For 9 crystals that contain silver, the density and volume per atom were calculated with HSE06, using VASP, and are given in the following table. The mean atomic mass is determined by the formula alone and requires no calculation.

| crystal | structure | mean atomic mass (u) | density (g/cm³) | volume per atom (Å³) |
|---|---|---|---|---|
| Ag2HgSnTe3S | Cc | 118.74 | 6.25 | 31.53 |
| GaAgHg2Se3S | Cm | 105.97 | 6.67 | 26.38 |
| GaInCd4Ag2Se8 | Amm2 | 92.61 | 5.52 | 27.84 |
| AlAgTeSe | I2_12_12_1 | 85.36 | 5.11 | 27.73 |
| AlInAg2Se4 | I-4 | 84.18 | 5.28 | 26.46 |
| Ag2GeS3 | Cmc2_1 | 64.09 | 4.71 | 22.62 |
| Zn2GaAgS4 | Aem2 | 54.57 | 4.35 | 20.84 |
| Sc4CuAg3O8 | R-3m | 43.44 | 5.27 | 13.68 |
| AlAgO2 | R-3m | 41.71 | 6.27 | 11.04 |

Of all crystals listed, Ag2HgSnTe3S has the largest volume per atom (31.53 Å³) and AlAgO2 the smallest (11.04 Å³). Crystals with a larger volume per atom tend to have a higher mean atomic mass as well.

Of AlAgTeSe and GaAgHg2Se3S, it is AlAgTeSe that has the larger volume per atom (27.73 Å³, against 26.38 Å³ for GaAgHg2Se3S). Its mean atomic mass, however, is lower: 85.36 u against 105.97 u. Of the crystals listed, 4 contain selenium. Their mean volume per atom is 27.10 Å³, while that of the others is 19.94 Å³.